# Antimony-doped crystals: substitution energy and change in volume per atom

Calculations with PBE in VASP give the substitution energy and change in volume per atom of 11 antimony-doped crystals, collected in the table below.

```
crystal     crystal structure                      defect  substitution energy (eV)  change in volume (%)
Zn2SiO4                 I-42d  Sb-doped, cell of 28 atoms                      3.37                   4.6
Pt4SiGe                  C2/m  Sb-doped, cell of 24 atoms                      1.74                   3.4
ZrHfTi2Si8                 Cm  Sb-doped, cell of 24 atoms                      1.74                   3.2
FeSe2                    Pnnm  Sb-doped, cell of 24 atoms                      0.82                   1.7
NbC               zinc blende  Sb-doped, cell of 32 atoms                      3.35                   1.0
MgHg4S5                   R3m  Sb-doped, cell of 30 atoms                      0.98                   0.8
SiSnC                    P3m1  Sb-doped, cell of 24 atoms                      1.31                   0.4
Ge3TeSeS                   Cm  Sb-doped, cell of 24 atoms                      1.13                   0.4
Si2GeSn                  P3m1  Sb-doped, cell of 32 atoms                      0.46                   0.3
Sn2TeS3                  Ima2  Sb-doped, cell of 24 atoms                      0.54                   0.0
AuSn2                    Pbca  Sb-doped, cell of 24 atoms                      0.07                   0.0
```

By and large, the larger the change in volume per atom, the higher the substitution energy. Not every pair fits. With a change in volume per atom of 1.7 %, Sb-doped FeSe2 is ahead of Sb-doped SiSnC at 0.4 %, but its substitution energy of 0.82 eV is lower than the 1.31 eV of Sb-doped SiSnC. Split the table in two. The 4 crystals that contain tin average 0.59 eV in substitution energy, the remainder 1.88 eV. Sb-doped Zn2SiO4 tops the list for substitution energy with 3.37 eV, while Sb-doped AuSn2 comes last with 0.07 eV.

Each defect is neutral, and its energy assumes that atoms are exchanged with the pure elements.